## Results for crystals that contain chromium: densities

The densities of 10 crystals that contain chromium were computed at the CHGNet 0.3.0 level with the chgnet package. The table below collects the results. The mean atomic mass required no calculation. It was determined from the formula of each crystal.

| crystal | structure | density (g/cm³) | mean atomic mass (u) |
|---|---|---|---|
| Li4CrFe3O8 | P2/m | 4.13 | 23 |
| LiCrS2 | P-3m1 | 3.18 | 31 |
| LiCr2InF8 | I422 | 4.20 | 31 |
| CrN | WC type | 6.80 | 33 |
| Ti4CrMoN6 | C2/m | 6.12 | 35 |
| SrCrInO4 | I4mm | 5.85 | 45 |
| CrIn6O12 | R-3 | 6.57 | 49 |
| Sr2CrReO6 | Fm-3m | 6.81 | 51 |
| CrIn2F4 | I4/mmm | 4.60 | 51 |
| CrSb | NiAs type | 7.21 | 87 |

- Crystals with a higher mean atomic mass mostly had a higher density as well.
- One exception was CrIn2F4: its mean atomic mass was higher than that of CrN (51 u against 33 u), yet its density was lower (4.60 g/cm³ against 6.80 g/cm³).
- Although its atoms were heavier, CrIn2F4 was the less dense of the two because they took up more room, with a volume per atom of 18.4 Å³ against 8.1 Å³ for CrN.
- Averaged over the 3 crystals that contain lithium, the density was 3.84 g/cm³. For the remaining crystals the mean was 6.28 g/cm³.